# Crystals that contain magnesium and their Debye temperature and Young's modulus

The table lists the Debye temperature and Young's modulus of 14 crystals that contain magnesium. All values were calculated with MACE-MPA-0 in MACE 0.3.16.

```json
[
  {"crystal": "Mg4SiGeSn2O12 (R3)", "elastic Debye temperature (K)": 685.0, "Young's modulus (GPa)": 258.26},
  {"crystal": "Mg3ZnO4 (P4/mmm)", "elastic Debye temperature (K)": 736.0, "Young's modulus (GPa)": 241.73},
  {"crystal": "MgHfTa2O8 (P2)", "elastic Debye temperature (K)": 433.5, "Young's modulus (GPa)": 185.86},
  {"crystal": "Mg4ZnS5 (I4/m)", "elastic Debye temperature (K)": 494.1, "Young's modulus (GPa)": 114.58},
  {"crystal": "LaMg2NbO6 (C2/m)", "elastic Debye temperature (K)": 421.8, "Young's modulus (GPa)": 111.17},
  {"crystal": "Mg6ZnCdS8 (P-1)", "elastic Debye temperature (K)": 437.7, "Young's modulus (GPa)": 101.27},
  {"crystal": "Mg3Cd5O8 (Pm)", "elastic Debye temperature (K)": 308.5, "Young's modulus (GPa)": 74.19},
  {"crystal": "Mg2CdHg3O6 (C2/m)", "elastic Debye temperature (K)": 241.5, "Young's modulus (GPa)": 68.25},
  {"crystal": "Mg2SiGeAs4 (I-4)", "elastic Debye temperature (K)": 278.1, "Young's modulus (GPa)": 59.21},
  {"crystal": "MgNi2Te3 (P6_322)", "elastic Debye temperature (K)": 208.1, "Young's modulus (GPa)": 55.08},
  {"crystal": "Mg8TeSeS6 (Pm)", "elastic Debye temperature (K)": 295.9, "Young's modulus (GPa)": 44.39},
  {"crystal": "Mg6TeS5 (P3m1)", "elastic Debye temperature (K)": 289.7, "Young's modulus (GPa)": 41.69},
  {"crystal": "Sr3CaMg8 (P3m1)", "elastic Debye temperature (K)": 283.7, "Young's modulus (GPa)": 40.24},
  {"crystal": "Ca5MgSe6 (Cm)", "elastic Debye temperature (K)": 148.8, "Young's modulus (GPa)": 16.29}
]
```

The Debye temperature and the Young's modulus tend to rise together. A higher Debye temperature usually comes with a higher Young's modulus. An exception: Mg8TeSeS6 has a higher Debye temperature than Mg2CdHg3O6 (295.9 K against 241.5 K). Its Young's modulus is lower all the same (44.39 GPa against 68.25 GPa). The mean Young's modulus is 156.58 GPa for the 6 crystals that contain oxygen, and 59.09 GPa for the rest.

Whether each crystal can be made remains open. Some appear only on paper.